**Calculated change in volume per atom, distance to the site's neighbours and density of states near the Fermi level of point defects in crystals that contain copper**

We calculated the change in volume per atom, distance to the site's neighbours and density of states near the Fermi level of 11 point defects in crystals that contain copper with PBEsol in Quantum ESPRESSO 7.5. The results are collected in the table below.

```
crystal    crystal structure                      defect  change in volume (%)  mean distance to neighbours (Å)  DOS within 0.4 eV of the Fermi level (states/eV per atom)
Al4CuPt                 R-3m  Ga-doped, cell of 24 atoms                −0.024                            2.740                                                      0.343
SrCuSb              P6_3/mmc                      25% Sc                −6.858                            2.964                                                      0.325
Cu3Ag3Sn2                 Pm                    16.7% Cd                 2.220                            2.948                                                      0.247
Ba2YCu3O7               Pmmm                     14.3% N                 0.206                            1.896                                                      0.540
Al2CoCu3                R-3m                    16.7% Pt                 2.160                            2.548                                                      0.728
CuO              zinc blende                     12.5% N                −0.942                            1.831                                                      0.976
MgCu2O3                 Pmmn                     8.33% N                −0.793                            2.049                                                      0.336
AlCu                    R-3m  Ga-doped, cell of 32 atoms                 0.113                            2.664                                                      0.316
CuAu3                 P4/mmm  Co-doped, cell of 32 atoms                −0.043                            2.717                                                      0.390
In2Cu3Ag3               Pmm2                    12.5% Cd                −0.124                            2.856                                                      0.262
ZnCuO2                  P3m1                      25% Ga                 0.834                            1.875                                                      0.551
```

Crystals with a higher density of states near the Fermi level mostly have a smaller distance to the site's neighbours. This is a tendency, not a strict rule. The tendency does not hold for Ga-doped Al4CuPt and Ga-doped AlCu. For Ga-doped Al4CuPt, the density of states near the Fermi level is 0.343 states/eV per atom and the distance to the site's neighbours is 2.740 Å. For Ga-doped AlCu, they are 0.316 states/eV per atom and 2.664 Å. So Ga-doped Al4CuPt has the higher density of states near the Fermi level but the larger distance to the site's neighbours. The largest distance to the site's neighbours in the table belongs to SrCuSb with 25% Sc (2.964 Å), and the smallest to CuO with 12.5% N (1.831 Å). If we take the 4 crystals that contain oxygen, their average distance to the site's neighbours is 1.913 Å. The remaining crystals average 2.777 Å.